Maximum shift of a host atom, defect formation energy and outward shift of the neighbours for a set of point defects in crystals that contain nitrogen

This table gives calculated maximum shift of a host atom, defect formation energy and outward shift of the neighbours for 12 point defects in crystals that contain nitrogen. The method is MACE-MPA-0, and the calculations were done in MACE.

```
crystal     crystal structure                                             defect  max. shift of a host atom (Å)  defect formation energy (eV)  mean outward shift of neighbours (Å)
HfTaNb2N4                P3m1  Ta-on-Nb antisite (site 1 of 2), cell of 32 atoms                           0.03                         0.086                                -0.025
ZrTiNbN3                 Imm2                Zr-on-Ti antisite, cell of 30 atoms                           0.09                        -0.007                                 0.083
Al5GaN6                  P3m1         Al vacancy (site 1 of 5), cell of 47 atoms                           0.33                         8.484                                 0.207
Al2PN                     R3m   P-on-Al antisite (3-fold site), cell of 28 atoms                           0.62                         3.040                                 0.481
La3Al3N2O6                 Cm         Al vacancy (3-fold site), cell of 27 atoms                           1.88                         6.706                                 0.037
ZrTiCN                    R3m                        C vacancy, cell of 27 atoms                           0.18                         1.367                                 0.120
AlBN2                     R3m                       Al vacancy, cell of 27 atoms                           0.15                         5.286                                 0.028
Zr2CN                  P4/mmm                        N vacancy, cell of 31 atoms                           0.09                         3.584                                 0.086
Y2ScAlN4                 R-3m                 Y-on-Sc antisite, cell of 32 atoms                           0.06                         0.847                                 0.060
Al2Ga2InN5                 Cm         Al vacancy (site 2 of 2), cell of 29 atoms                           0.32                         8.649                                 0.267
MgHg2N2                 P-3m1                       Hg vacancy, cell of 34 atoms                           0.21                         0.876                                 0.194
Ti5NbN6                  C2/m  Nb-on-Ti antisite (site 1 of 3), cell of 36 atoms                           0.09                         1.594                                 0.056
```

As a rule here, the defect formation energy is higher in crystals whose maximum shift of a host atom is larger. The Hg vacancy in MgHg2N2 and the N vacancy in Zr2CN go against this. Although the Hg vacancy in MgHg2N2 has the larger maximum shift of a host atom of the two (0.21 Å and 0.09 Å), its defect formation energy of 0.876 eV is lower than the 3.584 eV of the N vacancy in Zr2CN.

Among these crystals, the Al vacancy in Al2Ga2InN5 has the highest defect formation energy (8.649 eV) and the Zr-on-Ti antisite in ZrTiNbN3 the lowest defect formation energy (-0.007 eV). Of the crystals listed, 6 contain aluminium. Their mean defect formation energy is 5.502 eV, while the remaining crystals average 1.250 eV.